## Results on Fermi velocity and mean nearest-neighbour distance for crystals of space group P-6m2 that contain antimony

The table below lists Fermi velocity and mean nearest-neighbour distance for 8 crystals of space group P-6m2 that contain antimony, all calculated at the vdW-DF-cx level with SIESTA.

```
crystal  mean Fermi velocity (×10⁵ m/s)  mean nearest-neighbour distance (Å)
Cu2AgSb                            8.58                               2.5441
BSbN2                              3.42                               1.9537
InNi2Sb                            6.22                               2.5366
InCu2Sb                           10.02                               2.6106
Cu2SnSb                            8.39                               2.6260
InCo2Sb                            3.73                               2.5100
Pd2BiSb                            8.52                               2.7883
InAu2Sb                            9.69                               2.8230
```

Looking across the table, mean nearest-neighbour distance and Fermi velocity tend to rise together, although the trend is not strict. The trend does not hold for Cu2SnSb and Cu2AgSb. Although Cu2SnSb has the larger mean nearest-neighbour distance (2.6260 Å against 2.5441 Å), its Fermi velocity is lower: 8.39 ×10⁵ m/s against 8.58 ×10⁵ m/s. For Cu2AgSb and InCo2Sb, the mean nearest-neighbour distance is about the same (2.5441 Å, 2.5100 Å), while the Fermi velocity differs clearly (8.58 ×10⁵ m/s, 3.73 ×10⁵ m/s). The largest mean nearest-neighbour distance in the table belongs to InAu2Sb, at 2.8230 Å, and the smallest to BSbN2, at 1.9537 Å.